Crystals of space group P4/mmm and their effective electron mass and minimum direct gap

The numbers below are calculated, not measured. They give effective electron mass and minimum direct gap for 6 crystals of space group P4/mmm, from AM05 runs in VASP. Before these runs, the structures were relaxed with a different method, PBE. The mean atomic mass column comes straight from the formula, not from the calculations.

| crystal | electron mass (mₑ) | mean atomic mass (u) | minimum direct gap (eV) |
|---|---|---|---|
| HfTi2Pb3O9 | 0.7 | 69.3 | 1.61 |
| Ba3Ti2SnO9 | 0.6 | 51.4 | 1.89 |
| LuYSc2O6 | 0.5 | 45.0 | 2.45 |
| ZrTi2Pb3O9 | 0.7 | 63.5 | 1.62 |
| LuYAl2O6 | 0.5 | 41.4 | 3.54 |
| Ti2SnPb3O9 | 0.7 | 65.3 | 1.74 |

Of all these crystals, LuYAl2O6 has the largest minimum direct gap and HfTi2Pb3O9 the smallest. The values are 3.54 eV and 1.61 eV. Mean atomic mass and minimum direct gap tend to go opposite ways. Where the mean atomic mass is higher, the minimum direct gap is usually smaller. It doesn't hold for every pair. Ti2SnPb3O9 has a mean atomic mass of 65.3 u and ZrTi2Pb3O9 one of 63.5 u. Still, the minimum direct gap of Ti2SnPb3O9 (1.74 eV) is larger than that of ZrTi2Pb3O9 (1.62 eV).

One caveat: some of these crystals exist only on paper. Whether all of them can be made is not shown by these calculations.